Listed here are 9 crystals with the rock-salt structure with their entropy at 298 K, Debye temperature, heat capacity at 300 K and density of states near the Fermi level, as calculated with LDA in Quantum ESPRESSO.

```
crystal  entropy at 298 K (J/(K·mol of atoms))  elastic Debye temperature (K)  isobaric heat capacity at 300 K (J/(K·mol of atoms))  DOS within 0.2 eV of the Fermi level (states/eV per atom)
NbC                                         17                            780                                                    19                                                      0.356
ZrN                                         18                            692                                                    20                                                      0.317
CdO                                         28                            354                                                    23                                                      0.220
YS                                          29                            397                                                    23                                                      0.426
ScAs                                        29                            423                                                    23                                                      0.139
LaS                                         33                            319                                                    24                                                      0.524
LaP                                         33                            331                                                    24                                                      0.139
YSe                                         37                            296                                                    25                                                      0.469
LaSe                                        39                            258                                                    25                                                      0.575
```

No crystal here exceeds the Debye temperature of NbC, which is 780 K, and none falls below that of LaSe, which is 258 K. A higher Debye temperature mostly goes with a lower heat capacity at 300 K in this table. A mean Debye temperature of 303 K for the 3 crystals that contain lanthanum stands against a mean of 490 K for all others.